**Calculated defect formation energy and maximum gap near the Fermi level of point defects in crystals that contain zirconium**

Here we summarize r2SCAN calculations in GPAW of the defect formation energy and maximum gap near the Fermi level for 11 point defects in crystals that contain zirconium.

| crystal | crystal structure | defect | defect formation energy (eV) | max. gap near the Fermi level (eV) |
|---|---|---|---|---|
| Mg2Zr3O8 | P6_3mc | Zr-on-Mg antisite (4-fold site), cell of 26 atoms | 0.8 | 3.99 |
| Zr3N4 | I-43d | N vacancy, cell of 27 atoms | 0.2 | 0.66 |
| ZrHfO4 | I4_1/a | Zr vacancy, cell of 23 atoms | 16.9 | 3.21 |
| ZrSiO4 | I4_1/a | Si-on-Zr antisite, cell of 24 atoms | 6.9 | 3.95 |
| Zr3HfO8 | Pmm2 | H interstitial, cell of 25 atoms | 3.0 | 4.30 |
| Zr3TiO8 | Immm | Ti-on-Zr antisite (site 1 of 2), cell of 36 atoms | 1.4 | 2.91 |
| ZrO2 | P4_2/mnm | H interstitial, cell of 25 atoms | 2.1 | 4.32 |
| ZrHfGe2O8 | I-4 | F interstitial, cell of 25 atoms | 1.7 | 3.76 |
| ZrSeS | Imma | Se vacancy, cell of 23 atoms | 3.1 | 0.93 |
| ZrSn2S6 | – | Sn vacancy, sheet, cell of 26 atoms | 3.5 | 1.21 |
| ZrHfTi2O8 | P2 | Zr-on-Ti antisite (site 2 of 2), cell of 24 atoms | -1.3 | 3.47 |

The maximum gap near the Fermi level and the defect formation energy do not show any clear connection across these crystals. Of all the crystals listed, the H interstitial in ZrO2 has the largest maximum gap near the Fermi level (4.32 eV) and the N vacancy in Zr3N4 the smallest (0.66 eV). Taking only the 8 crystals that contain oxygen, the mean maximum gap near the Fermi level is 3.74 eV. The remaining crystals average 0.93 eV. Defects are taken as neutral, and atoms removed or added are exchanged with the pure elements.